Screening films that contain antimony by ionisation energy, electron affinity and band gap

This screening covered 11 films that contain antimony. Their ionisation energy, electron affinity and band gap were computed with r2SCAN+D3(BJ) in VASP and are collected in the table. Before these calculations, all structures were relaxed with a different method, r2SCAN.

\begin{tabular}{lrrrrr}
\hline
crystal & crystal structure & film & ionisation energy (eV) & electron affinity (eV) & band gap (eV) \\
\hline
CsSbF6(11-20) & R-3 & 11.3 Å & 10.0 & 3.759 & 6.22 \\
Sb2O3(001) & Pccn & 10.8 Å & 5.4 & 3.294 & 2.08 \\
Ga2InSbAs2(11-20) & P3m1 & 4.3 Å & 5.3 & 3.665 & 1.67 \\
In2SbAs(11-20) & R3m & 4.5 Å & 5.2 & 3.613 & 1.56 \\
Al3SbPN(010) & Cm & 7.3 Å & 5.2 & 3.774 & 1.43 \\
Al2GaSb2As(100) & Imm2 & 10.7 Å & 5.1 & 4.200 & 0.95 \\
AlIn2Sb2As(010) & Imm2 & 19.8 Å & 4.8 & 4.102 & 0.68 \\
Na3Sb(110) & Fm-3m & 10.7 Å & 3.4 & 2.682 & 0.68 \\
GaInSbP(11-20) & P3m1 & 6.3 Å & 5.1 & 4.600 & 0.50 \\
GaIn2SbAs2(010) & Imm2 & 6.4 Å & 4.7 & 4.207 & 0.48 \\
InBSb2(11-20) & P3m1 & 6.1 Å & 4.0 & 3.870 & 0.17 \\
\hline
\end{tabular}

There is a general trend for the ionisation energy and the band gap to rise together, although it does not hold for every crystal. GaIn2SbAs2(010) goes against the trend when set beside Na3Sb(110). Its ionisation energy is higher, 4.7 eV against 3.4 eV, while its band gap is smaller, 0.48 eV against 0.68 eV. Of all the crystals in the table, CsSbF6(11-20) has the largest band gap (6.22 eV) and InBSb2(11-20) has the smallest band gap (0.17 eV).